**Band gaps of crystals of space group Pm that contain antimony**

This table lists the band gaps of 7 crystals of space group Pm that contain antimony. The values were calculated with HSE06 in VASP. The crystal structures had been relaxed with PBE+D3(BJ) before these calculations. The mean atomic mass is not a calculated result. It follows directly from the chemical formula.

| crystal | mean atomic mass (u) | band gap (eV) |
|---|---|---|
| Bi2Sb2Te2Se3S | 119 | 0.87 |
| Sb8Te3Se9 | 103 | 0.86 |
| Sb4Te2SeS3 | 92 | 0.86 |
| BiSb3Te2Se4 | 115 | 0.58 |
| Bi4Sb4Te11Se | 140 | 0.37 |
| Bi2Sb2Te5Se | 138 | 0.29 |
| Al3B5Sb8 | 69 | 0.00 |

Knowing the band gap of a crystal in this table does not help much to guess its mean atomic mass. Of all crystals in the table, Bi2Sb2Te2Se3S has the largest band gap, at 0.87 eV. Al3B5Sb8 has the smallest band gap, at 0.00 eV.